I run PBEsol calculations in GPAW 26.7.0 for 19 point defects in crystals that contain gallium, and the table shows the resulting distance to the site's neighbours and change in volume per atom.

\begin{tabular}{lrrrr}
\hline
crystal & crystal structure & defect & mean distance to neighbours (Å) & change in volume (\%) \\
\hline
MgGaAu & P-62m & 16.7\% In & 2.855 & 4.346 \\
Ti2AlGa & Pmmm & 25\% Ta, +1\% biaxial strain in the (001) plane & 2.832 & 0.784 \\
TaGa3 & I4/mmm & Ge-doped, cell of 36 atoms & 2.818 & 0.250 \\
GaIn3As4 & R3m & Pb-doped, cell of 32 atoms & 2.762 & 2.395 \\
Al2GaInSbAs3 & Pm & Te-doped, cell of 32 atoms & 2.738 & 0.517 \\
GaInAs2 & R3m & Pb-doped, cell of 28 atoms & 2.719 & 1.663 \\
AlGaIn2As4 & R3m & Sn-doped, cell of 32 atoms & 2.667 & 2.101 \\
GaIn2SbAs2 & P3m1 & 25\% Sn & 2.662 & 2.084 \\
GaAgSe2 & I-42d & 6.25\% Sb & 2.635 & 1.143 \\
Ga3Sb2As & Imm2 & Ge-doped, cell of 30 atoms & 2.625 & 0.746 \\
LiGaSe2 & P-4m2 & Cd-doped, cell of 32 atoms & 2.618 & 2.429 \\
Ga2In2SbAs3 & R3m & Hg-doped, cell of 32 atoms & 2.611 & 0.719 \\
Ga6SbAs5 & P3m1 & Cd-doped, cell of 36 atoms & 2.580 & 0.360 \\
Ga2Pt & antifluorite & Al-doped, cell of 24 atoms & 2.551 & -0.115 \\
AlGaAu & R-3m & Cu-doped, cell of 24 atoms & 2.512 & -1.722 \\
AlGa2As3 & Cm & 16.7\% S & 2.434 & -0.086 \\
Ga2SbAs & Pmm2 & 12.5\% Ge, −0.8\% biaxial strain in the (100) plane & 2.431 & -0.897 \\
GaSb & zinc blende & Si-doped, cell of 32 atoms & 2.427 & -1.716 \\
GaAlAs2 & P3m1 & Si-doped, −0.8\% biaxial strain in the (0001) plane, cell of 36 atoms & 2.396 & 0.006 \\
\hline
\end{tabular}

- The change in volume per atom ranges from −1.722 % for Cu-doped AlGaAu up to 4.346 % for MgGaAu with 16.7% In.
- On the whole, the change in volume per atom rises with the distance to the site's neighbours: where the distance to the site's neighbours is larger, the change in volume per atom tends to be larger too.
- Ge-doped TaGa3 and Cd-doped LiGaSe2 go against this: Ge-doped TaGa3 has the larger distance to the site's neighbours (2.818 Å against 2.618 Å), yet its change in volume per atom is smaller, 0.250 % against 2.429 %.